Films with (11-20) faces: mean nearest-neighbour distance and net spin moment per atom

The table below lists the mean nearest-neighbour distance and net spin moment per atom of 10 films with (11-20) faces, all calculated with PBE in VASP 6.6.1.

```
crystal          crystal structure                    film  mean nearest-neighbour distance (Å)  net moment per atom (μB)
V2Mo3N5(11-20)                   –   7 Å, V at the surface                                2.080                     0.225
Mn2BiSb(11-20)               P-6m2                   8.4 Å                                2.745                     1.766
GdAgS2(11-20)                  R3m                   8.8 Å                                2.516                     1.750
NiAs2O6(11-20)               P-31m                   4.9 Å                                1.805                     0.222
Ti2Mo3N5(11-20)                  –  7 Å, Ti at the surface                                2.095                     0.075
EuGe2(11-20)                P6/mmm                  11.0 Å                                2.750                     2.328
KNdO2(11-20)                  R-3m                   7.2 Å                                2.348                     0.750
CoRh(11-20)                   R-3m                   6.6 Å                                2.497                     1.327
Ti5Se2S3(11-20)                  –  8 Å, Se at the surface                                2.463                     0.313
MnCdTe2(11-20)                 R3m                   9.2 Å                                2.731                     1.250
```

The largest net spin moment per atom in the table belongs to EuGe2(11-20) (2.328 μB). The smallest belongs to Ti2Mo3N5(11-20) (0.075 μB). As a rough rule, crystals with a larger net spin moment per atom here also tend to have a larger mean nearest-neighbour distance, though not in every case. Compare V2Mo3N5(11-20) with Ti2Mo3N5(11-20). Although V2Mo3N5(11-20) has the larger net spin moment per atom, 0.225 μB against 0.075 μB, its mean nearest-neighbour distance of 2.080 Å is smaller than that of Ti2Mo3N5(11-20), 2.095 Å.